**Crystals that contain sulfur compared by band gap, volume per atom, refractive index and density**

Here are 7 crystals that contain sulfur, with their band gap, volume per atom, refractive index and density as calculated with AM05 using VASP 6.6.1.

```
crystal     structure  band gap (eV)  volume per atom (Å³)  long-wavelength refractive index  density (g/cm³)
Li2S     antifluorite          3.342                 15.42                             1.967              1.6
BeS       zinc blende          2.996                 14.25                             2.313              2.4
Be4S3O          P-43m          2.398                 12.13                             2.287              2.5
MgS         NiAs type          3.392                 17.54                             2.342              2.7
MgS         rock salt          2.776                 17.43                             2.334              2.7
Be4SO3          P-43m          2.461                  8.60                             1.980              2.8
AlAgS2           P3m1          1.837                 17.92                             2.815              4.6
```

Looking at refractive index alone, AlAgS2 leads with 2.815, and Li2S trails with 1.967. As a rule, refractive index and volume per atom rise together in this table. Be4S3O and Li2S go against this tendency. Be4S3O has the higher refractive index (2.287 against 1.967), yet its volume per atom is smaller than that of Li2S: 12.13 Å³ compared with 15.42 Å³. With a refractive index of 1.967 against 1.980, Li2S and Be4SO3 are close in that respect. Their volumes per atom are not, at 15.42 Å³ and 8.60 Å³.